Table of shear modulus, lattice parameter c, maximum zone-centre phonon frequency without LO shift and longitudinal speed of sound for crystals of space group Pmc2_1

Consider 11 crystals of space group Pmc2_1. For each of them, shear modulus, lattice parameter c, maximum zone-centre phonon frequency without LO shift and longitudinal speed of sound were calculated with PBEsol, using the unnamed code, and the results are collected in the table.

```
crystal     shear modulus (GPa)  c (Å)  max. phonon at Γ, no LO shift (cm⁻¹)  longitudinal speed of sound (km/s)
AlCdNO                     52.0   5.30                                   734                               6.262
WMoN2                     234.0   5.67                                   656                               7.319
GaInAsN                    41.5   5.97                                   571                               4.967
Ti2SiC                    136.6   6.26                                   519                               8.905
VCo2WSi2                  131.2   5.97                                   478                               6.760
PtIrSi2                   102.3   5.44                                   445                               5.282
CoPtSi2                   101.1   5.27                                   439                               5.879
NiIrSi2                    78.5   5.38                                   437                               5.611
PdPtSi2                    74.6   5.55                                   392                               5.291
NiIrGe2                    74.9   5.44                                   274                               4.866
Na2SrCdSb2                 15.4   8.00                                   189                               3.323
```

The maximum zone-centre phonon frequency without LO shift ranges from 189 cm⁻¹ for Na2SrCdSb2 up to 734 cm⁻¹ for AlCdNO. Next, set maximum zone-centre phonon frequency without LO shift against longitudinal speed of sound. On the whole, the crystals with a higher maximum zone-centre phonon frequency without LO shift are those with a higher longitudinal speed of sound. Against the tendency, GaInAsN combines a higher maximum zone-centre phonon frequency without LO shift than CoPtSi2 (571 cm⁻¹ against 439 cm⁻¹) with a longitudinal speed of sound that is lower (4.967 km/s against 5.879 km/s). AlCdNO and Ti2SiC do not follow the tendency either. Here AlCdNO has the higher maximum zone-centre phonon frequency without LO shift, at 734 cm⁻¹ against 519 cm⁻¹ for Ti2SiC, while its longitudinal speed of sound is lower, with 6.262 km/s against 8.905 km/s. Averaged over the 3 crystals that contain nitrogen, the maximum zone-centre phonon frequency without LO shift comes to 654 cm⁻¹, compared with 397 cm⁻¹ for the rest.